## Defect formation energy and maximum shift of a host atom in point defects in crystals that contain sulfur from calculations

This table lists the defect formation energy and maximum shift of a host atom of 11 point defects in crystals that contain sulfur. The values were calculated with SevenNet-0+D3(BJ) in SevenNet 0.13.0.

```
crystal	crystal structure	defect	defect formation energy (eV)	max. shift of a host atom (Å)
Mo4SeS7	Pm	S vacancy (site 3 of 7), cell of 23 atoms	3.2	0.105
ZnAl2S4	spinel	F interstitial, cell of 29 atoms	-1.2	0.112
ReTeS	F-43m	S vacancy, cell of 23 atoms	2.3	0.123
WMo2Se3S3	Cm	Cu interstitial, cell of 28 atoms	1.0	0.128
ZrHf3S8	P-3m1	H interstitial, cell of 37 atoms	0.4	0.132
GeS2	Ibam	S vacancy, −2.4% biaxial strain in the (001) plane, cell of 35 atoms	0.8	0.288
SnS2	CdI2 type	Sn interstitial, cell of 28 atoms	1.8	0.446
Sb2SeSI2	Pmn2_1	Sb-on-I antisite (site 2 of 2), cell of 24 atoms	1.9	0.659
CdHgTeS	R3m	Hg vacancy, cell of 27 atoms	1.0	0.699
Zn3P2S8	P-4n2	Zn vacancy (site 1 of 2), cell of 25 atoms	2.3	0.748
WMoS4	P-6m2	Mo interstitial, cell of 25 atoms	1.1	1.008
```

There is no obvious pattern linking the maximum shift of a host atom to the defect formation energy in these data. The Mo interstitial in WMoS4 has a maximum shift of a host atom of 1.008 Å. This is the largest maximum shift of a host atom in the table. The S vacancy in Mo4SeS7 has the smallest maximum shift of a host atom, at 0.105 Å.